For 8 crystals that contain silicon, we calculated the density of states near the Fermi level and maximum zone-centre phonon frequency without LO shift with HISS in the unnamed plane-wave code, and the results are collected below. The mean atomic mass is not a calculated result. It follows directly from the chemical formula.

| crystal | structure | DOS within 0.2 eV of the Fermi level (states/eV per atom) | mean atomic mass (u) | max. phonon at Γ, no LO shift (cm⁻¹) |
|---|---|---|---|---|
| Re3Si | Pm-3n | 0.69 | 147 | 315 |
| Nb2PtSi2 | Immm | 0.26 | 87 | 530 |
| WSi2 | I4/mmm | 0.05 | 80 | 462 |
| TaSi2 | Fddd | 0.17 | 79 | 468 |
| ZrTa2SiC4 | P3m1 | 0.43 | 66 | 752 |
| BaSi2 | CdI2 type | 0.17 | 64 | 427 |
| CoSi2 | fluorite | 0.24 | 38 | 363 |
| Be2Si | antifluorite | 0.08 | 15 | 452 |

Knowing the maximum zone-centre phonon frequency without LO shift of a crystal in this table tells one little about its mean atomic mass. ZrTa2SiC4 has the highest maximum zone-centre phonon frequency without LO shift in the table, at 752 cm⁻¹, while Re3Si has the lowest maximum zone-centre phonon frequency without LO shift, at 315 cm⁻¹.